**Calculated volume per atom, density of states near the Fermi level and formation energy for crystals that contain osmium**

Listed here are 8 crystals that contain osmium with their volume per atom, density of states near the Fermi level and formation energy. These are calculated values, obtained with rVV10 in the unnamed plane-wave code, not measurements. The mean atomic mass needs no calculation of this kind, since it is fixed by the formula of each crystal.

| crystal | structure | volume per atom (Å³) | mean atomic mass (u) | DOS within 0.2 eV of the Fermi level (states/eV per atom) | formation energy (eV/atom) |
|---|---|---|---|---|---|
| Ca2CuOsO6 | Fm-3m | 12.2 | 42.99 | 0.57 | -1.81 |
| KCa2OsO6 | Fm-3m | 15.1 | 40.55 | 0.47 | -1.79 |
| NaCa2OsO6 | Fm-3m | 12.8 | 38.94 | 0.45 | -2.02 |
| Ca2AgOsO6 | Fm-3m | 13.9 | 47.42 | 0.76 | -1.59 |
| IrOsSe4 | P2/m | 21.2 | 116.39 | 1.00 | -0.06 |
| OsBrN | P-6m2 | 15.4 | 94.71 | 0.86 | 0.86 |
| Ca2LiOsO6 | Fm-3m | 11.4 | 37.33 | 0.43 | -2.18 |
| IrOsS4 | P2/m | 18.3 | 85.11 | 0.90 | -0.28 |

The density of states near the Fermi level and the volume per atom tend to go together here. Where the density of states near the Fermi level is higher, the volume per atom is mostly larger as well. One exception is Ca2CuOsO6. Its density of states near the Fermi level is higher than that of KCa2OsO6 (0.57 states/eV per atom against 0.47 states/eV per atom), yet its volume per atom is smaller (12.2 Å³ against 15.1 Å³). Of the crystals listed, IrOsSe4 has the largest volume per atom, at 21.2 Å³, and Ca2LiOsO6 has the smallest volume per atom, at 11.4 Å³.